# Crystals that contain molybdenum and their calculated density of states near the Fermi level, formation energy and mean nearest-neighbour distance

In the table below are the density of states near the Fermi level, formation energy and mean nearest-neighbour distance of 11 crystals that contain molybdenum. These values were not taken from elsewhere but calculated by us with r2SCAN in the unnamed plane-wave code. The mean atomic mass in the table is not a result of the calculations but follows directly from the formula.

| crystal | structure | DOS within 0.2 eV of the Fermi level (states/eV per atom) | formation energy (eV/atom) | mean atomic mass (u) | mean nearest-neighbour distance (Å) |
|---|---|---|---|---|---|
| TiMo2CN2 | P-6m2 | 0.340 | -0.88 | 47 | 2.159 |
| Ti2VMoSi4 | Pmm2 | 0.536 | -0.36 | 44 | 2.567 |
| NbIr2Mo5 | P-4m2 | 1.056 | -0.16 | 120 | 2.567 |
| ReMoO6 | P4/mmm | 0.157 | -1.89 | 47 | 1.869 |
| RuMoSiC | P3m1 | 0.717 | 0.03 | 59 | 2.235 |
| VMo7 | P4/mmm | 0.536 | -0.06 | 90 | 2.707 |
| Ru2WMo | P4/mmm | 0.984 | 0.08 | 120 | 2.734 |
| AlRhRuMo | P4mm | 0.627 | -0.50 | 82 | 2.592 |
| ZrMo2CN2 | P3m1 | 0.480 | -0.59 | 54 | 2.171 |
| Zr2MoN | P6_3/mmc | 0.964 | -0.74 | 73 | 2.446 |
| Rh5Mo | P-62m | 1.088 | -0.17 | 102 | 2.676 |

Among these crystals, Ru2WMo has the largest mean nearest-neighbour distance, at 2.734 Å, while ReMoO6 has the smallest, at 1.869 Å. Looking across the table, the mean atomic mass and the mean nearest-neighbour distance mostly move together, so that a higher mean atomic mass usually comes with a larger mean nearest-neighbour distance. The comparison between ZrMo2CN2 and Ti2VMoSi4 runs the other way. Although the mean atomic mass of ZrMo2CN2 is higher, at 54 u against 44 u, its mean nearest-neighbour distance is smaller, at 2.171 Å against 2.567 Å. These results leave open whether every one of the crystals can be produced, since some of them exist only as calculated structures.